### Fluorine-doped crystals that contain nitrogen: change in volume per atom and gap between filled and empty levels

This table holds 8 fluorine-doped crystals that contain nitrogen. For each one it gives the change in volume per atom and gap between filled and empty levels, as calculated with PBEsol in the unnamed plane-wave code.

```
crystal  crystal structure                     defect  change in volume (%)  gap between filled and empty levels (eV)
MgSiN2              Pna2_1  F-doped, cell of 32 atoms                 1.211                                     2.681
GeN2                  Pa-3  F-doped, cell of 24 atoms                 2.010                                     1.993
ZnGeN2              Pna2_1  F-doped, cell of 32 atoms                 1.018                                     1.928
CuPN2                I-42d  F-doped, cell of 32 atoms                 2.821                                     1.317
BN                wurtzite  F-doped, cell of 72 atoms                 1.382                                     1.089
GaN            zinc blende  F-doped, cell of 32 atoms                 1.610                                     0.984
InN               wurtzite  F-doped, cell of 36 atoms                 1.955                                     0.000
Hf3N4                I-43d  F-doped, cell of 28 atoms                 1.465                                     0.000
```

For these crystals, the change in volume per atom and the gap between filled and empty levels do not seem to be related.